Results for crystals of space group Pm-3m: Poisson's ratio, mean nearest-neighbour distance and longitudinal speed of sound

Here we collect Poisson's ratio, mean nearest-neighbour distance and longitudinal speed of sound of 9 crystals of space group Pm-3m, each value calculated with PBEsol using the unnamed plane-wave code.

| crystal | Poisson's ratio | mean nearest-neighbour distance (Å) | longitudinal speed of sound (km/s) |
|---|---|---|---|
| HoY3N4 | 0.20 | 2.4215 | 6.885 |
| Sc3InN4 | 0.22 | 2.2592 | 8.424 |
| ZrV3C4 | 0.22 | 2.1388 | 9.386 |
| Ca3VSe4 | 0.23 | 2.8555 | 4.967 |
| La3InN | 0.24 | 2.7422 | 4.357 |
| Ca3NbO4 | 0.25 | 2.3131 | 7.596 |
| Ca3TaO4 | 0.26 | 2.3062 | 6.653 |
| Hf3CuN4 | 0.26 | 2.2262 | 6.176 |
| Sr3PbO4 | 0.26 | 2.5667 | 5.064 |

Among these crystals, Ca3VSe4 shows the largest mean nearest-neighbour distance (2.8555 Å), while ZrV3C4 shows the smallest (2.1388 Å). The table shows the mean nearest-neighbour distance mostly running against the longitudinal speed of sound: higher longitudinal speed of sound, smaller mean nearest-neighbour distance. Compare Ca3NbO4 with Hf3CuN4: the longitudinal speed of sound of Ca3NbO4 is higher (7.596 km/s against 6.176 km/s), and still its mean nearest-neighbour distance is larger, at 2.3131 Å against 2.2262 Å.